# Calculated ionisation energy, electron affinity and minimum direct gap for sheets that contain germanium

The table contains 6 sheets that contain germanium together with their ionisation energy, electron affinity and minimum direct gap, which were calculated with LDA in SIESTA. Before these calculations, all structures had been relaxed with r2SCAN+rVV10.

```json
[
  {"crystal": "TiGeO3", "form": "single layer", "ionisation energy (eV)": 5.887, "electron affinity (eV)": 4.18, "minimum direct gap (eV)": 2.027},
  {"crystal": "GeSnS3", "form": "2 layers", "ionisation energy (eV)": 5.589, "electron affinity (eV)": 4.02, "minimum direct gap (eV)": 1.572},
  {"crystal": "GeBiSbTe4", "form": "single layer", "ionisation energy (eV)": 5.162, "electron affinity (eV)": 4.32, "minimum direct gap (eV)": 1.002},
  {"crystal": "Sc2Ge2Se5", "form": "single layer", "ionisation energy (eV)": 6.166, "electron affinity (eV)": 5.18, "minimum direct gap (eV)": 0.990},
  {"crystal": "Ge2Sb2S5", "form": "parallel, S over a deeper S", "ionisation energy (eV)": 5.530, "electron affinity (eV)": 5.03, "minimum direct gap (eV)": 0.526},
  {"crystal": "Ge2Sb2Se5", "form": "2 layers", "ionisation energy (eV)": 5.263, "electron affinity (eV)": 4.93, "minimum direct gap (eV)": 0.328}
]
```

When the crystals were compared, those with a larger electron affinity mostly had a smaller minimum direct gap. The trend was broken by Sc2Ge2Se5 and Ge2Sb2Se5: although the electron affinity of Sc2Ge2Se5 (5.18 eV) was larger than that of Ge2Sb2Se5 (4.93 eV), its minimum direct gap (0.990 eV) was larger than that of Ge2Sb2Se5 (0.328 eV). Sc2Ge2Se5 came out with the largest electron affinity, 5.18 eV, and GeSnS3 with the smallest electron affinity, 4.02 eV.